Computed density of states near the Fermi level and change in volume per atom for vanadium-doped crystals

For each of 8 vanadium-doped crystals, the table shows the density of states near the Fermi level and change in volume per atom. These are calculated values (r2SCAN, the unnamed code).

\begin{tabular}{lrrrr}
\hline
crystal & crystal structure & defect & DOS within 0.4 eV of the Fermi level (states/eV per atom) & change in volume (\%) \\
\hline
ZrHf3C4 & Pmmm & V-doped, cell of 32 atoms & 0.2 & -2.00 \\
TaIrO4 & Pmn2\_1 & V-doped, cell of 24 atoms & 0.3 & -1.79 \\
Ta5NbN6 & Pm & V-doped, cell of 24 atoms & 0.1 & -1.18 \\
TaNbC2 & P-6m2 & V-doped, cell of 36 atoms & 0.4 & -0.97 \\
TaNbN2 & P-6m2 & V-doped, cell of 36 atoms & 0.2 & -0.96 \\
MoN & P6\_3mc & V-doped, cell of 32 atoms & 0.4 & -0.80 \\
Pd & fcc & V-doped, cell of 27 atoms & 1.5 & -0.61 \\
AlRu & CsCl type & V-doped, cell of 32 atoms & 0.6 & 0.61 \\
\hline
\end{tabular}

V-doped AlRu has the largest change in volume per atom in the table, at 0.61 %. V-doped ZrHf3C4 has the smallest change in volume per atom, at -2.00 %. There is a clear tendency here. Where the change in volume per atom is larger, the density of states near the Fermi level is usually higher too. V-doped Ta5NbN6 and V-doped ZrHf3C4 run the other way. The change in volume per atom of V-doped Ta5NbN6, at -1.18 %, is larger than the -2.00 % of V-doped ZrHf3C4, yet the density of states near the Fermi level of V-doped Ta5NbN6 is lower, at 0.1 states/eV per atom against 0.2 states/eV per atom.